For 11 crystals that contain carbon, we collect here the density and mean nearest-neighbour distance as obtained from MACE-MPA-0 calculations carried out in MACE. The mean atomic mass listed in the table follows from the formula alone and was not computed.

| crystal | structure | density (g/cm³) | mean atomic mass (u) | mean nearest-neighbour distance (Å) |
|---|---|---|---|---|
| Hf2SiC | R-3m | 10.58 | 99.3 | 2.411 |
| HfMo5CN5 | P3m1 | 9.82 | 61.7 | 2.195 |
| TaNb2C3 | Cm | 9.49 | 67.1 | 2.267 |
| GePb2C | P6_3mc | 8.28 | 124.8 | 2.431 |
| Zr3HfC4 | Cmmm | 7.95 | 62.5 | 2.347 |
| Ga4C | Pm-3m | 6.09 | 58.2 | 2.327 |
| GeC | WC type | 6.00 | 42.3 | 2.276 |
| GeC | Cm | 5.67 | 42.3 | 1.818 |
| Ge3Sn7C2 | P3m1 | 5.35 | 89.4 | 2.430 |
| TiNb2SiC4 | P3m1 | 4.96 | 38.7 | 2.003 |
| Si11C | Cm | 2.37 | 26.7 | 2.230 |

In most cases, a crystal with a higher mean atomic mass than another also has a larger mean nearest-neighbour distance. An example of an exception is provided by HfMo5CN5 and GeC (WC type). The mean atomic mass is higher for HfMo5CN5 (61.7 u) than for GeC (WC type) (42.3 u), but the mean nearest-neighbour distance is smaller for HfMo5CN5, at 2.195 Å against 2.276 Å. Among these crystals, GePb2C has the largest mean nearest-neighbour distance, at 2.431 Å, while GeC (Cm) has the smallest, at 1.818 Å.